Calculated elastic constant C12, formation energy and Debye temperature of crystals that contain cobalt

The table lists the elastic constant C12, formation energy and Debye temperature of 9 crystals that contain cobalt, calculated with SevenNet-0 in SevenNet.

| crystal | C12 (GPa) | formation energy (eV/atom) | elastic Debye temperature (K) |
|---|---|---|---|
| Al3CoNiRu (P4mm) | 180.31 | -0.7042 | 429 |
| TaAlCoNi (P4mm) | 153.01 | -0.4649 | 319 |
| Co2NiRuSi8 (R3m) | 141.29 | -0.4356 | 229 |
| TiAl8CoCu2 (P422) | 109.76 | -0.2749 | 237 |
| AlCo3C (Pm-3m) | 161.83 | -0.2710 | 524 |
| FeCo3Ni3Pd (P-4m2) | 186.82 | 0.0517 | 369 |
| CoNiPd2 (P-6m2) | 126.07 | 0.0921 | 307 |
| InCoCu (P3m1) | 163.51 | 0.3143 | 291 |
| Co2CuAg (P-6m2) | 155.96 | 0.3278 | 326 |

Ordered by Debye temperature, the crystals fall roughly into the same order of elastic constant C12. One departure from this trend concerns TaAlCoNi and InCoCu. Although the Debye temperature of TaAlCoNi is higher (319 K versus 291 K), its elastic constant C12 is lower (153.01 GPa versus 163.51 GPa). No crystal in the table exceeds FeCo3Ni3Pd in elastic constant C12, at 186.82 GPa, and none falls below TiAl8CoCu2, at 109.76 GPa.